### Work function and density of states near the Fermi level calculated for films that contain germanium

The work function and density of states near the Fermi level of 8 films that contain germanium are listed in the table below. All values were calculated at the LDA level with CP2K 2026.2.

\begin{tabular}{lrrrr}
\hline
crystal & crystal structure & film & work function (eV) & DOS within 0.2 eV of the Fermi level (states/eV per atom) \\
\hline
ZrGeSb(101) & P4/nmm & 6.9 Å & 4.8 & 0.445 \\
SiGe2C(11-20) & P3m1 & 7.1 Å & 4.5 & 0.083 \\
GeSb2Te4(10-11) & R-3m & 3.8 Å & 5.1 & 0.491 \\
LaAl2Ge2(11-20) & P-3m1 & 6.4 Å & 3.8 & 0.322 \\
GeSn(001) & Pmma & 18.5 Å, H-capped & 4.5 & 0.046 \\
GeSn2(110) & – & 12 Å, Ge at the surface & 4.6 & 0.700 \\
ZnCo2Ge(110) & Heusler & 6.0 Å & 5.0 & 0.920 \\
Ni3Ge(111) & Cu3Au type & 6.1 Å & 5.0 & 1.230 \\
\hline
\end{tabular}

A larger work function is generally accompanied by a higher density of states near the Fermi level, although the trend is not strict. This tendency does not hold for GeSb2Te4(10-11) and ZnCo2Ge(110). Although GeSb2Te4(10-11) has the larger work function of the two (5.1 eV against 5.0 eV), its density of states near the Fermi level, 0.491 states/eV per atom, is lower than that of ZnCo2Ge(110), 0.920 states/eV per atom. Of all entries, Ni3Ge(111) shows the highest density of states near the Fermi level (1.230 states/eV per atom) and GeSn(001) the lowest (0.046 states/eV per atom).